We calculate density, volume per atom and formation energy for 9 crystals that contain fluorine with PET-MAD-S 1.6, using UPET 0.3.1, and list them below. The formula alone fixes the mean atomic mass, so no calculation enters that column.

| crystal | mean atomic mass (u) | density (g/cm³) | volume per atom (Å³) | formation energy (eV/atom) |
|---|---|---|---|---|
| Ca2PF (R-3m) | 32.53 | 2.6 | 20.742 | -2.2331 |
| LuYCl3F3 (Fmm2) | 53.40 | 3.3 | 26.534 | -3.4700 |
| RbKMg2F6 (P4/mmm) | 28.72 | 3.7 | 12.939 | -3.5851 |
| Mg3PbF8 (Cmmm) | 36.01 | 5.1 | 11.707 | -3.3302 |
| Cs2PtF6 (Fm-3m) | 63.88 | 5.2 | 20.405 | -2.4298 |
| Hf2SeSF4 (P4/mmm) | 68.00 | 5.3 | 21.270 | -3.0065 |
| NaAuF4 (I4/mcm) | 49.33 | 6.0 | 13.712 | -1.9216 |
| Nb2F (Fmmm) | 68.27 | 7.1 | 15.926 | -1.1708 |
| Hg2AsF (P-6m2) | 123.78 | 8.8 | 23.375 | -0.5417 |

Sorting by mean atomic mass roughly sorts by density too: the higher the mean atomic mass, the higher the density, on the whole. Compare LuYCl3F3 with Mg3PbF8: the mean atomic mass of LuYCl3F3 is higher at 53.40 u (against 36.01 u), but its density of 3.3 g/cm³ is lower than the 5.1 g/cm³ of Mg3PbF8.

LuYCl3F3 has the heavier atoms but is still less dense than Mg3PbF8. Its atoms take up more room, 26.534 Å³ against 11.707 Å³. Density is mean atomic mass over volume per atom, so the larger volume accounts for the difference. The density ranges from 2.6 g/cm³ for Ca2PF to 8.8 g/cm³ for Hg2AsF. Calculations like these leave open whether each crystal can actually be made. Some are purely hypothetical.